Crystals with the half-Heusler structure: Debye temperature, longitudinal speed of sound and effective electron mass

The table below lists Debye temperature, longitudinal speed of sound and effective electron mass for 10 crystals with the half-Heusler structure, calculated with PBE in GPAW. Unlike the other columns, the mean atomic mass is taken from the formula rather than calculated.

```
crystal	elastic Debye temperature (K)	longitudinal speed of sound (km/s)	electron mass (mₑ)	mean atomic mass (u)
HfNiSi	406	5.474	0.6	88.4
ScPtSb	287	4.461	1.1	120.6
TiPtSi	360	5.400	0.5	90.3
HfNiGe	368	5.007	0.6	103.3
RbKTe	130	2.673	0.3	84.1
TiNiSi	579	7.425	0.9	44.9
ZrCoP	478	6.554	2.5	60.4
HfPtSi	294	4.600	1.0	133.9
VCoSi	599	7.624	0.4	46.0
TaFeSb	360	5.121	0.4	119.5
```

Of all entries, VCoSi shows the highest Debye temperature (599 K) and RbKTe the lowest (130 K). Crystals with a higher Debye temperature tend to have a higher longitudinal speed of sound as well, though not in every case. For HfNiGe and TiPtSi the order is different: HfNiGe has the higher Debye temperature (368 K versus 360 K), while its longitudinal speed of sound (5.007 km/s) is lower than that of TiPtSi (5.400 km/s). For the 5 entries that contain silicon, the mean Debye temperature is 448 K. The remaining entries give 325 K.